### Volume per atom and density of crystals of space group Cm

This table collects calculated volume per atom and density for 15 crystals of space group Cm, obtained with GFN1-xTB in tblite 0.8.0. Unlike the other columns, the mean atomic mass is not calculated but taken from the formula. Whether all of these crystals can be made is not shown by the calculations. Some exist only on paper.

| crystal | volume per atom (Å³) | density (g/cm³) | mean atomic mass (u) |
|---|---|---|---|
| ScB7N8 | 9.070 | 2.7 | 14.5 |
| Si4SnC3 | 14.303 | 3.9 | 33.4 |
| Si3GeSnC3 | 14.526 | 4.5 | 39.0 |
| W4Se3S5 | 17.402 | 9.0 | 94.4 |
| Al4GaP5 | 21.620 | 2.6 | 33.3 |
| Al4Ga3As5P2 | 22.302 | 4.0 | 53.8 |
| Al3InAs3P | 22.525 | 4.2 | 56.4 |
| AlGaInP3 | 23.072 | 3.7 | 50.7 |
| Si8Ge3Sn | 23.246 | 3.3 | 46.8 |
| Al2Ga4SbAs2P3 | 23.258 | 4.1 | 58.1 |
| Si7Ge3Sn2 | 24.041 | 3.8 | 54.3 |
| SiGe9 | 24.116 | 4.7 | 68.2 |
| Si4Ge3Sn3 | 25.631 | 4.4 | 68.6 |
| In5As3P2 | 27.406 | 5.2 | 86.1 |
| In6SbP5 | 27.652 | 4.8 | 80.5 |

Of all entries, In6SbP5 has the largest volume per atom (27.652 Å³) and ScB7N8 the smallest volume per atom (9.070 Å³). The volume per atom and the mean atomic mass tend to rise together across the table. An exception appears when Si7Ge3Sn2 is compared with W4Se3S5. With a volume per atom of 24.041 Å³ against 17.402 Å³, Si7Ge3Sn2 has the larger volume per atom, while its mean atomic mass (54.3 u) is lower than that of W4Se3S5 (94.4 u).